### Calculated volume per atom and density for crystals that contain platinum

Listed are 14 crystals that contain platinum with their volume per atom and density, as calculated in SevenNet 0.13.0 with SevenNet-l3i5. The mean atomic mass needed no calculation beyond the formula.

| crystal | volume per atom (Å³) | mean atomic mass (u) | density (g/cm³) |
|---|---|---|---|
| BaPt2Te3 (P4_12_12) | 32.8 | 151.7 | 7.671 |
| PtTe (R-3m) | 23.7 | 161.3 | 11.328 |
| Zn2AuPtGe2 (R-3m) | 18.8 | 111.3 | 9.852 |
| YZrPt4 (F-43m) | 18.4 | 160.1 | 14.410 |
| ErPt5 (P6/mmm) | 18.4 | 190.4 | 17.174 |
| NiPt3As8 (R-3) | 18.1 | 103.6 | 9.530 |
| Al6Co2Pt (P4/mmm) | 15.7 | 52.8 | 5.567 |
| PtRu3 (R-3m) | 14.4 | 124.6 | 14.362 |
| CoPtSiGe (Pmc2_1) | 14.4 | 88.7 | 10.260 |
| LaPt2B2C (I4/mmm) | 13.7 | 93.8 | 11.399 |
| Fe3Pt (Cu3Au type) | 13.1 | 90.7 | 11.516 |
| Cu4Pt (Immm) | 12.6 | 89.9 | 11.838 |
| Fe3Co3Pt2 (P-4m2) | 12.4 | 91.8 | 12.275 |
| Fe4Co6NiPt (Fmm2) | 11.4 | 69.2 | 10.046 |

The largest volume per atom was found for BaPt2Te3, at 32.8 Å³. The smallest volume per atom was that of Fe4Co6NiPt, at 11.4 Å³. Where the volume per atom was larger, the mean atomic mass was mostly higher too.

The comparison of Al6Co2Pt with Fe3Co3Pt2 ran the other way. With 15.7 Å³ against 12.4 Å³, Al6Co2Pt had the larger volume per atom, yet its mean atomic mass of 52.8 u was lower than the 91.8 u of Fe3Co3Pt2. Averaged over the 3 crystals that contain iron, the volume per atom was 12.3 Å³. For the rest it was 18.3 Å³. The volume per atom was almost equal for ErPt5 and NiPt3As8, at 18.4 Å³ and 18.1 Å³, while the mean atomic mass differed clearly, at 190.4 u and 103.6 u. These results say nothing about whether each crystal can be made. Some of them exist only on paper.